Below are the Young's modulus, product of resistivity and mean free path and density of 10 crystals of space group F-43m, obtained from PBEsol calculations in the unnamed plane-wave code.

| crystal | Young's modulus (GPa) | resistivity × mean free path (×10⁻¹⁶ Ω m²) | density (g/cm³) |
|---|---|---|---|
| Ti2TaW | 136.6 | 4.541 | 11.7 |
| TiNiWMo | 204.8 | 6.827 | 11.2 |
| TiAlRuW | 174.8 | 7.012 | 10.1 |
| AlAgPtRu | 153.6 | 7.925 | 12.3 |
| NbRuMo2 | 270.4 | 8.117 | 10.4 |
| TiAlCuRh | 150.6 | 10.628 | 7.3 |
| TiCu4Ir | 200.9 | 11.168 | 11.1 |
| ZrNi4Cu | 244.8 | 11.878 | 8.8 |
| TiAlNiCu | 179.2 | 15.752 | 6.4 |
| HfTaAl4 | 234.1 | 15.988 | 8.0 |

The density broadly decreases as the product of resistivity and mean free path increases across the table. The trend does not hold for AlAgPtRu relative to TiNiWMo. The product of resistivity and mean free path is larger for AlAgPtRu (7.925 ×10⁻¹⁶ Ω m²) than for TiNiWMo (6.827 ×10⁻¹⁶ Ω m²), while the density is higher for AlAgPtRu (12.3 g/cm³) than for TiNiWMo (11.2 g/cm³). A mean density of 8.4 g/cm³ is found for the 4 crystals that contain copper, compared with 10.6 g/cm³ for all others.